## Calculated band gaps across crystals of space group P3m1 that contain sulfur

The table lists the band gaps of 6 crystals of space group P3m1 that contain sulfur, which we calculate with mBJ in VASP. The crystal structures stem from an earlier HSE06 relaxation. We derive the mean atomic mass from the formula, not from the calculations.

```
crystal    band gap (eV)  mean atomic mass (u)
CdS                2.606                 72.23
AgGaS2             2.030                 60.43
AlGaAg2S4          2.115                 55.09
AlAgS2             2.929                 49.74
ZnS                3.666                 48.72
MgS                5.060                 28.18
```

Where the band gap is larger, the mean atomic mass is usually lower. One exception involves CdS and AgGaS2. The band gap of CdS is larger (2.606 eV against 2.030 eV), but its mean atomic mass is higher (72.23 u against 60.43 u). The table places MgS at the top in band gap, with 5.060 eV, and AgGaS2 at the bottom, with 2.030 eV. Averaged over the 3 crystals that contain silver, the band gap comes to 2.358 eV, against 3.777 eV for the rest.